# Table of c-axis phonon-limited resistivity at 300 K, product of resistivity and mean free path and mean nearest-neighbour distance for crystals that contain scandium

I calculated the c-axis phonon-limited resistivity at 300 K, product of resistivity and mean free path and mean nearest-neighbour distance of 14 crystals that contain scandium with PBEsol, using the unnamed code, and the values are collected in the table below.

| crystal | structure | c-axis phonon-limited resistivity at 300 K (μΩ cm) | resistivity × mean free path (×10⁻¹⁶ Ω m²) | mean nearest-neighbour distance (Å) |
|---|---|---|---|---|
| ScTiSi | P4/nmm | 118 | 17.0 | 2.70 |
| ScTi5 | P-62m | 92 | 17.3 | 2.86 |
| ScHf5 | P-62m | 44 | 17.9 | 3.09 |
| ScIrSi3 | I4mm | 43 | 19.4 | 2.43 |
| Sc2In | P6_3/mmc | 37 | 14.0 | 2.95 |
| ScSe | NiAs type | 28 | 14.7 | 2.71 |
| Sc2GeSe | R-3m | 26 | 32.4 | 2.70 |
| Sc2ZnGa | P4/mmm | 23 | 14.4 | 2.86 |
| ScS | NiAs type | 21 | 13.4 | 2.59 |
| Sc2AsSe | R-3m | 20 | 14.3 | 2.68 |
| ScCu2 | I4/mmm | 14 | 13.3 | 2.64 |
| ScZrN2 | R-3m | 12 | 10.2 | 2.25 |
| ScAg2 | I4/mmm | 10 | 15.8 | 2.88 |
| ScHfN2 | P4/mmm | 9 | 10.3 | 2.23 |

Where the c-axis phonon-limited resistivity at 300 K is higher, the product of resistivity and mean free path is mostly larger as well. One case that goes against this is ScTiSi and Sc2GeSe: ScTiSi has the higher c-axis phonon-limited resistivity at 300 K of the two (118 μΩ cm against 26 μΩ cm), yet its product of resistivity and mean free path of 17.0 ×10⁻¹⁶ Ω m² is smaller than the 32.4 ×10⁻¹⁶ Ω m² of Sc2GeSe.

I see this again for Sc2In against ScAg2. The values of 37 μΩ cm and 10 μΩ cm make Sc2In the one with the higher c-axis phonon-limited resistivity at 300 K, whereas its product of resistivity and mean free path, at 14.0 ×10⁻¹⁶ Ω m², is smaller than the value for ScAg2, 15.8 ×10⁻¹⁶ Ω m². ScTiSi comes out on top in c-axis phonon-limited resistivity at 300 K at 118 μΩ cm, while ScHfN2 sits at the bottom with 9 μΩ cm.